For this exercise we took 13 crystals that contain boron and calculated their maximum atomic spin moments with PBE, using VASP. The results are in the table. The mean atomic mass in the table was not a result of the calculations. It followed directly from the chemical formula.

```
crystal,structure,mean atomic mass (u),max. spin moment of an atom (μB)
Mg2MnIr5B2,P4/mbm,108.63,2.92
HgRu3B,Pm-3m,102.92,0.55
Co3Ag2B2,Pbam,59.17,0.00
Ta2Co21B6,Fm-3m,57.39,1.62
GdNi2B2C,I4/mmm,51.38,6.76
Ti6Mn6B,Fd-3m,48.28,1.30
Ti3Ni20B6,Fm-3m,47.67,0.00
V4BAsP,P-62m,45.78,0.00
Cr12B3As2P4,Pm,44.29,1.41
V7Co6B2C6,P6/m,38.28,2.07
LaNi2BO6,R32,36.31,0.67
Mg2FeB6,C2/m,18.81,2.14
MnB8C6,Imma,14.23,3.70
```

In this set of crystals, the mean atomic mass told us little about the maximum atomic spin moment. We saw no clear pattern between them. It was also useful to average by group. For the 3 crystals that contain carbon, the mean maximum atomic spin moment came to 4.18 μB, compared with 1.06 μB for the remaining crystals.